The table below lists the Poisson's ratio, Young's modulus and density of 13 elemental crystals, calculated with MACE-MPA-0 in MACE.

\begin{tabular}{lrrr}
\hline
crystal & Poisson's ratio & Young's modulus (GPa) & density (g/cm³) \\
\hline
C (diamond) & 0.093 & 876.95 & 3.484 \\
C (P4\_32\_12) & 0.122 & 1001.03 & 3.638 \\
Ge (P4\_32\_12) & 0.261 & 92.11 & 5.493 \\
Sb (Pm-3m) & 0.278 & 61.93 & 6.747 \\
Y (fcc) & 0.279 & 55.78 & 4.555 \\
Hf (P6/mmm) & 0.281 & 171.81 & 13.304 \\
Co (fcc) & 0.281 & 270.40 & 8.977 \\
Si (I4\_1/amd) & 0.303 & 118.39 & 3.073 \\
Bi (Pm-3m) & 0.345 & 38.41 & 9.885 \\
Tc (fcc) & 0.364 & 220.73 & 11.068 \\
Rb (bcc) & 0.373 & 4.91 & 1.605 \\
Sn (I4\_1/amd) & 0.378 & 33.32 & 6.932 \\
Sn (fcc) & 0.430 & 21.42 & 7.175 \\
\hline
\end{tabular}

A higher Young's modulus generally goes together with a lower Poisson's ratio in this table. Comparing Tc with Y gives a counterexample. The Young's modulus is higher for Tc (220.73 GPa against 55.78 GPa), while the Poisson's ratio is higher (0.364 against 0.279). The highest Poisson's ratio in the table belongs to Sn (fcc), at 0.430. The lowest belongs to C (diamond), at 0.093.